Crystals of space group P-43m compared by formation energy, band gap and lattice parameter a

Using GPAW 26.7.0 with WC, formation energy, band gap and lattice parameter a were calculated for 13 crystals of space group P-43m. The table gives the results.

| crystal | formation energy (eV/atom) | band gap (eV) | a (Å) |
|---|---|---|---|
| Ga4As3P | -0.3212 | 0.63 | 5.6357 |
| GaB3Sb4 | 0.3710 | 0.00 | 5.4490 |
| MgZn3S4 | -0.9708 | 2.26 | 5.4306 |
| Ga4AsP3 | -0.3603 | 1.18 | 5.5323 |
| In4SbP3 | -0.1459 | 0.00 | 6.0283 |
| Si3P4 | -0.1341 | 0.16 | 5.0383 |
| GaB3P4 | -0.2023 | 0.24 | 4.7825 |
| Mg3ZnS4 | -1.2752 | 2.83 | 5.5789 |
| Ga4SbP3 | -0.2689 | 0.38 | 5.6389 |
| Si3Bi4 | 0.3050 | 0.00 | 5.9722 |
| Si3Sb4 | 0.1986 | 0.00 | 5.7508 |
| Ca4Cl5F3 | -2.8182 | 5.16 | 6.2685 |
| Si3As4 | -0.0117 | 0.24 | 5.2956 |

Between GaB3P4 (4.7825 Å) and Ca4Cl5F3 (6.2685 Å) lies the whole spread of lattice parameter a in this table. Plotted against each other, lattice parameter a and formation energy show no clear pattern for these crystals.

With lattice parameters a of 5.4490 Å and 5.4306 Å, GaB3Sb4 and MgZn3S4 are close, but their formation energies of 0.3710 eV/atom and -0.9708 eV/atom are not. Each step down the group increases the lattice parameter a, as the series shows: Si3P4 5.0383 Å, Si3As4 5.2956 Å, Si3Sb4 5.7508 Å, Si3Bi4 5.9722 Å.